### Films with (11-20) faces: maximum atomic spin moment, work function and density of states near the Fermi level

VASP 6.6.1 calculations with r2SCAN give the maximum atomic spin moment, work function and density of states near the Fermi level of the 15 films with (11-20) faces listed here. All crystal structures had been relaxed with PBEsol prior to these calculations.

```
crystal          crystal structure   film  max. spin moment of an atom (μB)  work function (eV)  DOS within 0.2 eV of the Fermi level (states/eV per atom)
Cr2SbTe(11-20)               P-6m2  4.0 Å                              3.70               4.662                                                      0.357
MnAlPt(11-20)             P6_3/mmc  8.6 Å                              3.99               4.811                                                      0.455
MnSb(11-20)              NiAs type  4.0 Å                              3.64               4.561                                                      0.490
NiPd(11-20)                WC type  8.0 Å                              1.07               4.534                                                      0.924
NiCu(11-20)                WC type  7.4 Å                              0.72               4.380                                                      0.737
Ni(11-20)                      hcp  7.3 Å                              0.88               4.183                                                      1.106
CoRh(11-20)                   R-3m  5.2 Å                              2.16               4.393                                                      0.723
SrMn2As2(11-20)              P-3m1  4.0 Å                              3.61               3.180                                                      0.376
FeNi(11-20)                WC type  4.9 Å                              3.13               4.230                                                      0.639
CoNiCu(11-20)                 P3m1  3.7 Å                              2.06               4.350                                                      0.681
TiCrSb2(11-20)               P-3m1  8.1 Å                              3.72               4.439                                                      0.434
NiPt(11-20)                WC type  9.4 Å                              1.05               4.796                                                      0.884
NiCu3(11-20)                  R-3m  5.0 Å                              0.67               4.335                                                      0.504
CoCuPt(11-20)                 P3m1  6.6 Å                              2.10               4.694                                                      0.608
FeNiPt(11-20)                 P3m1  5.3 Å                              3.22               4.620                                                      0.782
```

Extremes of maximum atomic spin moment: MnAlPt(11-20) at 3.99 μB and NiCu3(11-20) at 0.67 μB. Crystals with a higher density of states near the Fermi level mostly have a smaller maximum atomic spin moment. Compared with NiCu3(11-20), FeNiPt(11-20) has a higher density of states near the Fermi level, 0.782 states/eV per atom against 0.504 states/eV per atom, but a larger maximum atomic spin moment, 3.22 μB against 0.67 μB. NiCu(11-20) and CoRh(11-20) have nearly the same density of states near the Fermi level (0.737 states/eV per atom and 0.723 states/eV per atom) but clearly different maximum atomic spin moments (0.72 μB and 2.16 μB).